Values: formation energy, longitudinal speed of sound, Debye temperature and lattice parameter a of 14 crystals with the antifluorite structure, obtained from PET-MAD-S 1.6 calculations run in UPET 0.3.1.

| crystal | formation energy (eV/atom) | longitudinal speed of sound (km/s) | elastic Debye temperature (K) | a (Å) |
|---|---|---|---|---|
| Be2C | −0.32 | 13.86 | 1628.37 | 4.326 |
| Mg2Si | −0.21 | 7.95 | 588.11 | 6.330 |
| Al2Cu | −0.20 | 6.77 | 520.99 | 5.762 |
| Mg2Ge | −0.36 | 6.10 | 451.31 | 6.367 |
| Al2Pd | −0.62 | 5.50 | 313.46 | 5.917 |
| Zn2Si | 0.14 | 4.53 | 287.76 | 5.872 |
| Al2Pt | −0.96 | 4.62 | 265.33 | 5.914 |
| Zn2Ge | 0.06 | 4.01 | 251.98 | 5.974 |
| Ga2Au | −0.24 | 3.38 | 175.15 | 6.092 |
| In2Pt | −0.61 | 3.31 | 172.21 | 6.408 |
| Zn2Sn | 0.15 | 3.35 | 154.35 | 6.345 |
| In2Au | −0.29 | 2.89 | 144.54 | 6.574 |
| Zn2Pt | −0.42 | 3.50 | 135.37 | 5.929 |
| Ga2Pt | −0.63 | 3.39 | 121.02 | 5.948 |

At the extremes of formation energy stand Zn2Sn with 0.15 eV/atom and Al2Pt with −0.96 eV/atom. The formation energy does not follow the Debye temperature in any clear way here. Down one group (Al2Pt −0.96 eV/atom, Ga2Pt −0.63 eV/atom, In2Pt −0.61 eV/atom), the formation energy increases at every step.